Calculated lattice parameter a and band gap for crystals of space group Pmn2_1

The values of lattice parameter a and band gap shown here for 9 crystals of space group Pmn2_1 come from PBE+D3(BJ) calculations carried out in SIESTA.

| crystal | a (Å) | band gap (eV) |
|---|---|---|
| AlInAs2 | 4.1763 | 0.7 |
| Bi2Se2ICl | 4.1376 | 1.3 |
| Bi2S2ICl | 4.1022 | 1.7 |
| GaAlAs2 | 4.0396 | 1.2 |
| GaInSe2 | 3.9289 | 0.4 |
| Bi2IClO2 | 3.8932 | 2.1 |
| In2AsN | 3.8671 | 0.0 |
| AlBAs2 | 3.6709 | 0.6 |
| MgZnO2 | 3.3107 | 1.8 |

Set against each other, the lattice parameter a and the band gap of these crystals show no clear connection. In this set, In2AsN has the smallest band gap, at 0.0 eV, and Bi2IClO2 the largest band gap, at 2.1 eV. Taking only the 3 crystals that contain indium, the mean band gap is 0.4 eV. For the others it is 1.4 eV. Bear in mind that such calculations cannot tell us whether each of these crystals can be made, and some exist only on paper.